Here we compare 15 films with (101) faces by their ionisation energy and minimum direct gap. All values come from calculations with HSE06@PBE in GPAW. A relaxation with PBEsol precedes these calculations and supplies the structures.

```
crystal         crystal structure                     film  ionisation energy (eV)  minimum direct gap (eV)
GeO2(101)                  rutile                    4.8 Å                    10.3                      5.3
SiO2(101)                  rutile                    6.8 Å                     8.5                      6.4
BaSrCl4(101)               P4/mmm                   16.3 Å                     8.1                      6.5
HfO2(101)                P4_2/nmc                   11.7 Å                     8.0                      6.2
ZrO2(101)                P4_2/nmc                    5.9 Å                     7.8                      6.0
ZnGa2S3O(101)                   –    9 Å, O at the surface                     7.6                      3.8
ZrSiO4(101)                I4_1/a                   12.9 Å                     7.2                      5.8
Zr5Se2O8(101)                   –  15 Å, Se at the surface                     6.4                      2.4
In2CdSe4(101)               I-42m                   15.5 Å                     6.3                      1.6
PtS(101)                 P4_2/mmc                   12.1 Å                     6.1                      1.7
ZnGa2TeS3(101)                  –   9 Å, Te at the surface                     6.0                      2.4
NaGaTe2(101)               I4/mcm                   10.4 Å                     5.3                      1.7
GaTlTe2(101)               I4/mcm                   10.5 Å                     4.9                      1.4
LaBiSe2O(101)              P4/nmm                    7.9 Å                     4.8                      0.8
LiMgN(101)               P4_2/mmc                    8.6 Å                     4.0                      2.2
```

Of all entries, BaSrCl4(101) has the largest minimum direct gap, at 6.5 eV, and LaBiSe2O(101) the smallest minimum direct gap, at 0.8 eV. The ionisation energy and the minimum direct gap tend to rise together: a higher ionisation energy usually comes with a larger minimum direct gap. The tendency does not hold for GeO2(101) and HfO2(101). Although GeO2(101) has a higher ionisation energy (10.3 eV against 8.0 eV), its minimum direct gap is smaller than that of HfO2(101) (5.3 eV against 6.2 eV). The comparison of In2CdSe4(101) with LiMgN(101) shows the same kind of departure. With 6.3 eV against 4.0 eV, In2CdSe4(101) has the higher ionisation energy, but its minimum direct gap of 1.6 eV is smaller than that of LiMgN(101), which is 2.2 eV. The mean minimum direct gap is 1.6 eV among the 3 crystals that contain selenium, compared with 4.1 eV among the others.